We ran LDA calculations in CP2K for 9 crystals that contain aluminium, and the table shows the resulting formation energy, band gap and volume per atom. The mean atomic mass is not a calculated result. It follows directly from the formula.

| crystal | structure | mean atomic mass (u) | formation energy (eV/atom) | band gap (eV) | volume per atom (Å³) |
|---|---|---|---|---|---|
| AlSb2As3 | I-4m2 | 83 | 0.12 | 0.0 | 27.4 |
| Al6InSb5P2 | R3m | 68 | -0.23 | 0.0 | 26.5 |
| Al2InSbP2 | P3m1 | 59 | -0.29 | 0.0 | 24.0 |
| AlGa3In2P6 | Cm | 54 | -0.15 | 0.0 | 19.6 |
| GaAlAs2 | R-3m | 62 | -0.15 | 0.0 | 18.1 |
| AlGaAsN | P222_1 | 46 | -0.50 | 0.0 | 15.7 |
| AlGa2B3P3N3 | P-62m | 28 | -0.32 | 0.2 | 14.5 |
| Al3Co | P4/mmm | 35 | -0.28 | 0.0 | 13.4 |
| YAl2GaN4 | P-42m | 34 | -1.37 | 2.0 | 12.1 |

- Of all entries, YAl2GaN4 has the lowest formation energy and AlSb2As3 the highest, at -1.37 eV/atom and 0.12 eV/atom respectively.
- There is a general trend in the table for the formation energy to be higher where the mean atomic mass is higher.
- An example that goes the other way: the mean atomic mass of Al6InSb5P2 (68 u) is higher than that of AlGa3In2P6 (54 u), and still Al6InSb5P2 has a lower formation energy, -0.23 eV/atom compared with -0.15 eV/atom.
- Averaged over the 3 crystals that contain nitrogen, the formation energy is -0.73 eV/atom. For the remaining crystals it is -0.16 eV/atom.